### How crystals that contain indium compare in minimum direct gap and volume per atom

For 8 crystals that contain indium, we calculate the minimum direct gap and volume per atom with N12, running the calculations in VASP, and collect the results in the table below.

| crystal | minimum direct gap (eV) | volume per atom (Å³) |
|---|---|---|
| AlInAu2O4 (R-3m) | 1.7 | 12.693 |
| LiIn3P2Te2 (P-4m2) | 0.8 | 28.349 |
| AlGaInAs3 (P3m1) | 0.3 | 24.220 |
| NaIn3P2Te2 (P-4m2) | 0.5 | 30.677 |
| AlGaInN3 (P3m1) | 1.0 | 12.177 |
| AlInP2 (I-42d) | 1.9 | 22.109 |
| Ga2In2AsP3 (Pmm2) | 0.8 | 22.966 |
| KIn3P2Te2 (P-4m2) | 0.5 | 32.813 |

The largest minimum direct gap belongs to AlInP2 (1.9 eV) and the smallest to AlGaInAs3 (0.3 eV). The table shows an opposing tendency: a larger volume per atom usually goes with a smaller minimum direct gap.

The trend does not hold for AlInP2 and AlGaInN3. The volume per atom of AlInP2 (22.109 Å³) exceeds that of AlGaInN3 (12.177 Å³), while the minimum direct gap of AlInP2 (1.9 eV) is larger than the 1.0 eV of AlGaInN3. Among the crystals, 4 contain aluminium. Their mean minimum direct gap is 1.2 eV, against 0.7 eV for all the others.